Listed here are 11 boron-doped crystals together with their change in volume per atom and density of states near the Fermi level. The values come from PBE calculations run in VASP.

\begin{tabular}{lrrrr}
\hline
crystal & crystal structure & defect & change in volume (\%) & DOS within 0.4 eV of the Fermi level (states/eV per atom) \\
\hline
TiC & rock salt & B-doped, cell of 54 atoms & 0.42 & 0.170 \\
HfC & I4/mmm & B-doped, −0.8\% biaxial strain in the (001) plane, cell of 32 atoms & 0.31 & 0.165 \\
TiMoC & P3m1 & B-doped, cell of 27 atoms & 0.50 & 0.656 \\
ZrHf2C3 & Immm & B-doped, cell of 30 atoms & 0.66 & 0.166 \\
Mg6SnPbO2 & Fm-3m & B-doped, cell of 30 atoms & 3.32 & 0.281 \\
Si5Ge2SnC4 & P3m1 & B-doped, cell of 36 atoms & 1.13 & 0.141 \\
Nb2C & CdI2 type & B-doped, cell of 27 atoms & 0.49 & 0.536 \\
CaN2 & I4/mmm & B-doped, cell of 24 atoms & 2.43 & 0.459 \\
Ta4NbC5 & C2/m & B-doped, cell of 30 atoms & 0.53 & 0.327 \\
NbMoCN & P3m1 & B-doped, cell of 36 atoms & 0.43 & 0.383 \\
MoN & P6\_3mc & B-doped, cell of 32 atoms & 0.61 & 0.461 \\
\hline
\end{tabular}

The change in volume per atom is largest for B-doped Mg6SnPbO2 and smallest for B-doped HfC, with values of 3.32 % and 0.31 %. In this table, the density of states near the Fermi level and the change in volume per atom show no clear relation to each other. On average, the change in volume per atom is 0.56 % for the 8 crystals that contain carbon, and 2.12 % for the rest. The density of states near the Fermi level of B-doped CaN2, 0.459 states/eV per atom, is close to the 0.461 states/eV per atom of B-doped MoN. Their values of the change in volume per atom are well apart, 2.43 % and 0.61 %.